The band gap, surface energy, ionisation energy and mean nearest-neighbour distance of 10 films that contain oxygen were computed with r2SCAN in the unnamed plane-wave code. The table collects the results.

| crystal | crystal structure | film | band gap (eV) | surface energy (J/m²) | ionisation energy (eV) | mean nearest-neighbour distance (Å) |
|---|---|---|---|---|---|---|
| Li2VO2F(110) | C2/m | 7.9 Å | 0.639 | 1.2 | 3.20 | 1.9100 |
| Sr2TaGaO6(100) | I4/m | 11.1 Å | 3.774 | 1.4 | 6.10 | 2.0314 |
| NbNiO4(001) | P2/c | 5.0 Å | 0.571 | 1.1 | 7.04 | 1.8525 |
| HfSiO4(110) | I4_1/amd | 4.7 Å | 4.560 | 1.5 | 8.16 | 1.7206 |
| CuBiTeO(100) | P4/nmm | 8.0 Å | 0.274 | 0.3 | 3.90 | 2.3229 |
| KSbO3(10-11) | R-3 | 18.2 Å | 3.206 | 0.7 | 5.02 | 2.0974 |
| La2O3(11-20) | P-3m1 | 9.8 Å | 3.120 | 1.1 | 4.01 | 2.3364 |
| GeO2(101) | rutile | 7.3 Å | 2.879 | 1.8 | 7.60 | 1.7769 |
| SrMoO4(001) | I4_1/a | 12.2 Å | 4.087 | 0.5 | 7.41 | 1.9018 |
| ScVO4(001) | I4_1/a | 7.9 Å | 2.764 | 0.7 | 8.14 | 1.7856 |

Where the mean nearest-neighbour distance is larger, the ionisation energy is usually lower. KSbO3(10-11) and Li2VO2F(110) go against this tendency. The mean nearest-neighbour distance of KSbO3(10-11) is larger (2.0974 Å against 1.9100 Å), yet its ionisation energy is higher (5.02 eV against 3.20 eV).